## Computed values for crystals of space group R3m that contain silver: density of states near the Fermi level, formation energy, volume per atom and density

Using SIESTA 5.4.2 with PBE, the density of states near the Fermi level, formation energy, volume per atom and density were calculated for 8 crystals of space group R3m that contain silver, and the results are gathered in the table.

```
crystal,DOS within 0.2 eV of the Fermi level (states/eV per atom),formation energy (eV/atom),volume per atom (Å³),density (g/cm³)
MnAgBr2,0.49,-0.278,25.29,5.3
Al2NiCu4Ag,0.32,-0.158,13.13,7.5
Li2Ag,0.36,-0.107,17.53,3.8
AlCuAg,0.31,-0.030,15.33,7.2
Al2Cd4AgIr,0.38,-0.021,20.53,8.1
AlCoAg,0.73,0.067,14.66,7.3
NiCu4AgSn2,0.33,0.073,15.28,8.9
AgPtIr3,1.22,0.182,15.28,19.1
```

Broadly, crystals with a higher density also tend to have a higher formation energy. Al2NiCu4Ag does not fit this tendency: its density is higher than that of AlCuAg (7.5 g/cm³ against 7.2 g/cm³), yet its formation energy is lower (−0.158 eV/atom against −0.030 eV/atom). The highest formation energy in the table belongs to AgPtIr3 (0.182 eV/atom), and the lowest to MnAgBr2 (−0.278 eV/atom).

Calculations of this kind do not tell us whether all of these crystals can actually be made, and some of them exist only on paper.